### A table of computed maximum atomic spin moment and maximum gap near the Fermi level for point defects in crystals that contain aluminium

This table gives computed maximum atomic spin moment and maximum gap near the Fermi level for 6 point defects in crystals that contain aluminium. The calculations used r2SCAN+rVV10 as implemented in the unnamed plane-wave code. Before computing these properties, we relaxed each structure with PBEsol.

| crystal | crystal structure | defect | max. spin moment of an atom (μB) | max. gap near the Fermi level (eV) |
|---|---|---|---|---|
| AlGaCu2O4 | C2/m | Al vacancy, +2.4% biaxial strain in the (10-10) plane, cell of 31 atoms | 0.285 | 0.89 |
| AlGaIn2N4 | P2_1 | Fe-doped, cell of 32 atoms | 3.571 | 0.95 |
| Al2GaInO6 | Cm | Pb-doped, cell of 40 atoms | 0.140 | 1.65 |
| BaTaAlPbO6 | F-43m | N-doped, cell of 30 atoms | 0.606 | 2.15 |
| ScAl3O6 | R3 | N-doped, cell of 40 atoms | 0.597 | 3.41 |
| RbKAl2F8 | Cmmm | F interstitial, cell of 25 atoms | 0.586 | 6.25 |

No systematic dependence of the maximum gap near the Fermi level on the maximum atomic spin moment appears in these data. For the 3 crystals that contain gallium, the maximum gap near the Fermi level averages 1.16 eV. For the others, it averages 3.94 eV.